## Crystals of two elements: density and mean nearest-neighbour distance

The table below lists the density and mean nearest-neighbour distance of 14 crystals of two elements, as calculated with CHGNet 0.3.0 in the chgnet package. The column of mean atomic masses is derived from the formulas and not from the calculations.

| crystal | structure | density (g/cm³) | mean atomic mass (u) | mean nearest-neighbour distance (Å) |
|---|---|---|---|---|
| CeTe | rock salt | 6.9 | 133.86 | 3.180 |
| Ti3Sn | P6_3/mmc | 6.0 | 65.58 | 2.887 |
| IrRu | P4/mmm | 17.1 | 146.64 | 2.719 |
| CdSe | wurtzite | 5.3 | 95.69 | 2.687 |
| CrSe | NiAs type | 5.6 | 65.48 | 2.681 |
| Al2Ir | antifluorite | 7.9 | 82.06 | 2.562 |
| Sn6O | P-31m | 7.0 | 104.04 | 2.515 |
| Si3Ge | P2_1/m | 3.1 | 39.22 | 2.388 |
| SnC | P6_3mc | 6.6 | 65.36 | 2.202 |
| CrN | rock salt | 6.1 | 33.00 | 2.080 |
| Sc2O3 | R-3 | 3.6 | 27.58 | 2.079 |
| CrN | WC type | 6.8 | 33.00 | 2.018 |
| SrB6 | Pm-3m | 3.4 | 21.78 | 1.893 |
| V2O5 | C2/c | 4.0 | 25.98 | 1.734 |

Of the crystals in the table, CeTe has the largest mean nearest-neighbour distance, at 3.180 Å, and V2O5 the smallest, at 1.734 Å. In most cases, the crystals whose mean atomic mass is higher are also those whose mean nearest-neighbour distance is larger. One exception is Sn6O. Its mean atomic mass of 104.04 u exceeds the 65.58 u of Ti3Sn, while its mean nearest-neighbour distance, at 2.515 Å, is smaller than that of Ti3Sn, at 2.887 Å. For Ti3Sn and SnC, the mean atomic masses are nearly equal (65.58 u, 65.36 u), whereas the mean nearest-neighbour distances, 2.887 Å and 2.202 Å, differ markedly.